# Band gaps of crystals that contain bromine

The band gaps given here for 12 crystals that contain bromine are results of r2SCAN+D3(BJ) calculations carried out with GPAW. The calculations were based on structures previously relaxed with r2SCAN. Mean atomic masses are taken from the chemical formula and are not results of the calculations.

```
crystal     structure  band gap (eV)  mean atomic mass (u)
RbInBr4        P2_1/c          2.359                  86.7
CsSnIBr2       P4/mmm          0.453                 107.7
CsHgIBr2       P4/mmm          0.000                 124.0
RbIn2AgBr8        P-1          1.277                  88.5
Cs2IBr         P4/mmm          4.457                 118.2
CsCdIBr2       P4/mmm          0.869                 106.4
NaSr2SiBr        P4mm          0.000                  61.2
CsGeIBr2       P4/mmm          0.552                  98.4
KBrF4          I4/mcm          3.770                  32.5
CsPbIBr2       P4/mmm          1.727                 125.4
InAgBr4        P2_1/c          1.031                  90.4
CsCaIBr2       P4/mmm          4.795                  91.9
```

The band gap and the mean atomic mass do not appear to be related in any clear way here.

The calculations do not indicate whether each crystal can be made, and some of those listed exist only on paper.